Data for crystals of space group C2/m that contain silver: calculated volume per atom and formation energy

We calculated the volume per atom and formation energy of 12 crystals of space group C2/m that contain silver with PBE. The calculations were run in VASP, and the results are collected in the table below. Unlike the other columns, the mean atomic mass was not calculated but simply taken from the formula.

| crystal | volume per atom (Å³) | formation energy (eV/atom) | mean atomic mass (u) |
|---|---|---|---|
| Al2NiAg | 14.7 | -0.20 | 55.1 |
| LiAgBi2I8 | 41.7 | -0.67 | 129.0 |
| ErMn6Ag6 | 16.8 | 0.20 | 88.0 |
| Al5Cu3Ag2 | 15.6 | -0.12 | 54.1 |
| Al3Ag2 | 17.2 | -0.01 | 59.3 |
| V4Ag2O11 | 12.5 | -1.94 | 35.0 |
| NiCuAg2Au4Sn4 | 19.8 | -0.09 | 133.4 |
| Cs4LiAgBi2 | 46.3 | -0.39 | 133.1 |
| InAg7O4 | 19.3 | -0.18 | 77.8 |
| MgAg2 | 18.4 | -0.14 | 80.0 |
| AgPTe3 | 29.7 | 0.09 | 104.3 |
| K4AgAuSb2 | 35.0 | -0.47 | 88.1 |

Of the crystals listed, Cs4LiAgBi2 has the largest volume per atom, at 46.3 Å³, and V4Ag2O11 has the smallest volume per atom, at 12.5 Å³. The volume per atom and the mean atomic mass tend to go together here. Where the volume per atom is larger, the mean atomic mass is mostly higher as well. One exception is LiAgBi2I8. Its volume per atom is larger than that of NiCuAg2Au4Sn4 (41.7 Å³ against 19.8 Å³), yet its mean atomic mass is lower (129.0 u against 133.4 u). Averaged over the 3 crystals that contain aluminium, the volume per atom is 15.8 Å³, compared with 26.6 Å³ for the rest.